# Table of defect formation energy and maximum shift of a host atom for point defects in crystals that contain magnesium

Using MACE with MACE-MPA-0+D3(BJ), I obtained defect formation energy and maximum shift of a host atom for 18 point defects in crystals that contain magnesium. These are listed in the table.

| crystal | crystal structure | defect | defect formation energy (eV) | max. shift of a host atom (Å) |
|---|---|---|---|---|
| MgHgTeSe | R3m | Mg-on-Te antisite, cell of 28 atoms | 0.262 | 1.84 |
| MgCdTe2 | P3m1 | Te vacancy (next to 3 Cd and 1 Mg), cell of 35 atoms | 2.589 | 1.40 |
| MgHgS2 | R3m | S vacancy (next to 1 Hg and 3 Mg), cell of 27 atoms | 2.692 | 1.26 |
| MgAlInO4 | R3m | Al interstitial, cell of 29 atoms | 3.835 | 0.92 |
| Mg4SiSnO8 | F-43m | O interstitial, cell of 29 atoms | 1.506 | 0.73 |
| Mg2ZnCdTe4 | Pm | Te-on-Mg antisite (site 1 of 2), cell of 32 atoms | 2.977 | 0.50 |
| Mg5ZnO6 | P31m | Mg vacancy (site 1 of 2), cell of 35 atoms | 7.311 | 0.49 |
| MgSnP2 | I-42d | P vacancy, cell of 31 atoms | 1.380 | 0.43 |
| MgZn2Cd3S6 | P3m1 | Zn vacancy (site 2 of 2), cell of 35 atoms | 3.600 | 0.31 |
| Mg3Zn5O8 | Cm | O vacancy (site 4 of 6), cell of 31 atoms | 4.417 | 0.30 |
| MgCd3Se2S2 | Cmm2 | Cd interstitial, cell of 33 atoms | 2.108 | 0.23 |
| MgO | wurtzite | Li interstitial, cell of 49 atoms | −0.043 | 0.22 |
| Mg2SiO4 | spinel | Si vacancy, cell of 55 atoms | 15.769 | 0.20 |
| MgZnSeS | P3m1 | Zn vacancy, cell of 35 atoms | 3.195 | 0.19 |
| MgS | P6_3mc | Mg vacancy (site 1 of 4), cell of 47 atoms | 6.049 | 0.12 |
| MgTi2CdO6 | R3 | Ti-on-Mg antisite, cell of 40 atoms | −0.192 | 0.11 |
| Mg2TiGeO6 | R3 | Ge-on-Ti antisite, cell of 40 atoms | 3.699 | 0.05 |
| MgZnSn2O6 | R3 | Mg-on-Zn antisite, cell of 40 atoms | −2.992 | 0.03 |

I see no clear relation between the defect formation energy and the maximum shift of a host atom in this table. I find the largest maximum shift of a host atom for the Mg-on-Te antisite in MgHgTeSe (1.84 Å) and the smallest for the Mg-on-Zn antisite in MgZnSn2O6 (0.03 Å).

The defects are neutral, and their energies are for atoms exchanged with the pure elements.